Set out below are the maximum atomic spin moment and maximum gap near the Fermi level of 9 point defects in crystals that contain oxygen. Every value was calculated with Quantum ESPRESSO, using PBE.

| crystal | crystal structure | defect | max. spin moment of an atom (μB) | max. gap near the Fermi level (eV) |
|---|---|---|---|---|
| Li3PO4 | Pmn2_1 | Mg-doped, cell of 32 atoms | 0.054 | 4.7 |
| Al2O3 | C2/m | 8.33% Ge | 0.156 | 2.4 |
| SnSiO4 | P2 | Sb-doped, cell of 36 atoms | 0.195 | 1.3 |
| BaLaGaO4 | I4mm | Ga vacancy, cell of 34 atoms | 0.281 | 3.0 |
| MgZnO2 | P3m1 | Zn vacancy (site 1 of 2), cell of 31 atoms | 0.375 | 1.7 |
| SiCO4 | C222_1 | 6.25% N | 0.413 | 4.8 |
| LaYO3 | Cm | La vacancy, +4.5% biaxial strain in the (10-10) plane, cell of 29 atoms | 0.437 | 4.0 |
| ZrO2 | P4_2/nmc | 6.25% N | 0.520 | 2.6 |
| Si3SnO8 | P2/m | 6.25% N | 0.542 | 1.9 |

As far as these crystals are concerned, the maximum atomic spin moment and the maximum gap near the Fermi level seem to vary independently. No crystal in the table exceeds Si3SnO8 with 6.25% N in maximum atomic spin moment (0.542 μB), and none falls below Mg-doped Li3PO4 (0.054 μB).